Values of density of states near the Fermi level and Fermi velocity for crystals with the fcc structure

Here you'll find 12 crystals with the fcc structure. For each, the density of states near the Fermi level and Fermi velocity were calculated with LDA (VWN) in FLEUR. All geometries were relaxed with PBE first, and the values here were calculated on those.

```
crystal  DOS within 0.2 eV of the Fermi level (states/eV per atom)  mean Fermi velocity (×10⁵ m/s)
Ag                                                           0.276                            13.9
Au                                                           0.299                            13.0
Cu                                                           0.306                            10.8
Sb                                                           0.724                            13.2
Ir                                                           0.945                             7.7
Ru                                                           1.099                             6.7
Tc                                                           1.126                             6.7
Co                                                           1.208                             3.6
Ta                                                           1.265                             5.5
W                                                            1.308                             4.8
Nb                                                           1.521                             5.1
Ni                                                           1.776                             2.7
```

Ag comes out on top for Fermi velocity with 13.9 ×10⁵ m/s, while Ni sits at the bottom with 2.7 ×10⁵ m/s. The density of states near the Fermi level and the Fermi velocity mostly move in opposite directions, so a higher density of states near the Fermi level usually means a lower Fermi velocity. Nb doesn't follow this tendency: its density of states near the Fermi level is higher than that of Co (1.521 states/eV per atom against 1.208 states/eV per atom), yet its Fermi velocity is higher (5.1 ×10⁵ m/s against 3.6 ×10⁵ m/s).